The table lists the formation energy, effective electron mass, mean nearest-neighbour distance and density of 10 crystals that contain gallium. All values were calculated with PBEsol in VASP 6.6.1.

| crystal | structure | formation energy (eV/atom) | electron mass (mₑ) | mean nearest-neighbour distance (Å) | density (g/cm³) |
|---|---|---|---|---|---|
| ScGaBi2O6 | R3 | -2.04 | 0.626 | 2.06 | 8.181 |
| AlGaBN3 | P3m1 | -0.85 | 0.403 | 1.73 | 4.470 |
| Ga2Si2O7 | C2/c | -2.44 | 0.389 | 1.66 | 4.178 |
| Ga3InTl4Se8 | P-42m | -0.52 | 0.356 | 2.66 | 7.141 |
| Al2Ga2InP5 | I-4m2 | -0.42 | 0.291 | 2.38 | 3.621 |
| Y3ScGa2N6 | Cm | -1.25 | 0.288 | 2.06 | 5.048 |
| AlGaIn2P4 | P-42m | -0.33 | 0.195 | 2.42 | 4.118 |
| ZnGaInSe4 | I-4 | -0.59 | 0.106 | 2.46 | 5.394 |
| AlGaIn4P6 | Cm | -0.28 | 0.090 | 2.46 | 4.355 |
| Ga8As5P3 | Amm2 | -0.34 | 0.057 | 2.39 | 4.914 |

Compare the effective electron mass with the formation energy. Where the effective electron mass is larger, the formation energy tends to be lower. Compare Ga3InTl4Se8 with Y3ScGa2N6. Ga3InTl4Se8 has an effective electron mass of 0.356 mₑ, Y3ScGa2N6 one of 0.288 mₑ. Still, Ga3InTl4Se8 has a higher formation energy, with -0.52 eV/atom against -1.25 eV/atom. Al2Ga2InP5 and ZnGaInSe4 also depart from the tendency: Al2Ga2InP5 has the larger effective electron mass (0.291 mₑ against 0.106 mₑ), yet its formation energy is higher (-0.42 eV/atom against -0.59 eV/atom).